Results for gallium-doped crystals: distance to the site's neighbours and change in volume per atom

This section reports calculated distance to the site's neighbours and change in volume per atom for 11 gallium-doped crystals. All values were obtained with MACE-MPA-0+D3(BJ) as implemented in MACE.

```
crystal     crystal structure                      defect  mean distance to neighbours (Å)  change in volume (%)
HfSnSe4                 P-3m1  Ga-doped, cell of 24 atoms                             2.64                −2.709
HfS2                CdI2 type  Ga-doped, cell of 27 atoms                             2.51                −1.785
Hg5Te2Se2S                 Cm  Ga-doped, cell of 30 atoms                             2.53                −0.810
ZnCd2Te2S                P3m1  Ga-doped, cell of 24 atoms                             2.68                −0.553
TiZnO3                    R3c  Ga-doped, cell of 40 atoms                             2.02                −0.534
Si3Ge3N8                   R3  Ga-doped, cell of 28 atoms                             1.89                −0.142
Si2GeN4                    Pm  Ga-doped, cell of 28 atoms                             1.86                 0.436
VCr2AlO6                   R3  Ga-doped, cell of 40 atoms                             2.01                 0.831
Mg2ZnO3                 P-3m1  Ga-doped, cell of 24 atoms                             2.16                 0.940
Li2TiGeO5              P4/nmm  Ga-doped, cell of 36 atoms                             1.85                 1.266
Si2Ge3SnN8                 Pm  Ga-doped, cell of 42 atoms                             1.94                 1.369
```

At the two ends of the range in change in volume per atom are Ga-doped HfSnSe4, with −2.709 %, and Ga-doped Si2Ge3SnN8, with 1.369 %. Across the table, the change in volume per atom tends to decrease as the distance to the site's neighbours increases, though not in every case. The tendency does not hold for Ga-doped Mg2ZnO3 and Ga-doped Si3Ge3N8: with 2.16 Å the distance to the site's neighbours of Ga-doped Mg2ZnO3 is larger than the 1.89 Å of Ga-doped Si3Ge3N8, while the change in volume per atom of Ga-doped Mg2ZnO3, 0.940 %, is larger than that of Ga-doped Si3Ge3N8, −0.142 %. Averaged over the 4 crystals that contain germanium, the change in volume per atom is 0.732 %. For the others, the average is −0.660 %.